## Crystals of the ReO3 type that contain fluorine and their band gaps

So far, 6 crystals of the ReO3 type that contain fluorine have been calculated with PBE in Quantum ESPRESSO, and their band gaps are listed in the table. As for the mean atomic mass, it is given by the formula rather than computed.

| crystal | mean atomic mass (u) | band gap (eV) |
|---|---|---|
| BiF3 | 66.5 | 3.1 |
| YF3 | 36.5 | 7.2 |
| LuF3 | 58.0 | 7.3 |
| InF3 | 43.0 | 3.6 |
| CoF3 | 29.0 | 0.0 |
| ScF3 | 25.5 | 6.2 |

No clear connection between band gap and mean atomic mass appears in these results.